# Comparing crystals that contain carbon by density, formation energy and mean nearest-neighbour distance

For 13 crystals that contain carbon, the table gives the density, formation energy and mean nearest-neighbour distance as calculated with PBE. The calculations were run in Quantum ESPRESSO 7.5. The mean atomic mass follows from the formula of each crystal, so it is known before any calculation is run.

```
crystal,structure,density (g/cm³),formation energy (eV/atom),mean atomic mass (u),mean nearest-neighbour distance (Å)
NiC,rock salt,6.98,1.03,35.35,2.033
Ta2NbC3,Immm,12.10,-0.65,81.81,2.232
Ge2Pb5C3,Imm2,8.39,1.04,121.73,2.410
Zr3Si5C8,P3m1,4.18,-0.04,31.89,1.955
TaMoC2,C2/m,11.51,-0.28,75.23,2.157
B4C3,R-3m,2.96,0.23,11.32,1.616
Hf2CN,Pmmn,13.06,-1.42,95.75,2.278
Nb5CN4,I4/m,8.09,-0.94,53.26,2.180
SiGePb2C4,P3m1,7.87,0.95,70.39,2.027
HfTiC2,Pmmn,9.09,-0.90,62.59,2.214
Al6C3N2,R-3m,2.99,-0.51,20.54,1.914
InBC,P-6m2,6.10,0.43,45.88,2.047
Nb4AlC3,P6_3/mmc,6.93,-0.64,54.33,2.285
```

The highest density in the table belongs to Hf2CN (13.06 g/cm³), and the lowest to B4C3 (2.96 g/cm³). The density mostly follows the mean atomic mass, so that a higher mean atomic mass tends to come with a higher density. This does not hold for Ge2Pb5C3 and Ta2NbC3. Although Ge2Pb5C3 has the higher mean atomic mass of the two (121.73 u against 81.81 u), its density is lower, at 8.39 g/cm³ against 12.10 g/cm³. Although the atoms of Ge2Pb5C3 are heavier, it is the less dense of the two, because they take up more room: the volume per atom is 24.10 Å³ against 11.23 Å³ for Ta2NbC3. Density is the mean atomic mass divided by the volume per atom, so this larger volume accounts for the result.